Mean nearest-neighbour distance, band gap and density of states near the Fermi level of crystals that contain magnesium

For 7 crystals that contain magnesium, the mean nearest-neighbour distance, band gap and density of states near the Fermi level were obtained from PBE calculations carried out in VASP, and the results are compiled below.

```
crystal              mean nearest-neighbour distance (Å)  band gap (eV)  DOS within 0.2 eV of the Fermi level (states/eV per atom)
Li3Mg5 (P3m1)                                       3.09           0.00                                                       0.42
MgBe4Au3 (R3)                                       2.42           0.00                                                       0.20
MgPt (P2_13)                                        2.67           0.00                                                       0.41
Mg3Sc (Cu3Au type)                                  3.19           0.00                                                       0.92
MgCdAg2 (P4/mmm)                                    2.92           0.00                                                       0.26
MgZn2 (cubic Laves)                                 2.76           0.00                                                       0.25
MgSc2C2 (P-3m1)                                     2.36           0.00                                                       0.06
```

With 3.19 Å, the mean nearest-neighbour distance of Mg3Sc is the largest in the set. The smallest mean nearest-neighbour distance, 2.36 Å, is calculated for MgSc2C2. A broad positive correlation between mean nearest-neighbour distance and density of states near the Fermi level is observed, with a larger mean nearest-neighbour distance mostly going together with a higher density of states near the Fermi level. An exception is provided by MgCdAg2 and MgPt: MgCdAg2 has the larger mean nearest-neighbour distance (2.92 Å against 2.67 Å), yet its density of states near the Fermi level is lower (0.26 states/eV per atom against 0.41 states/eV per atom).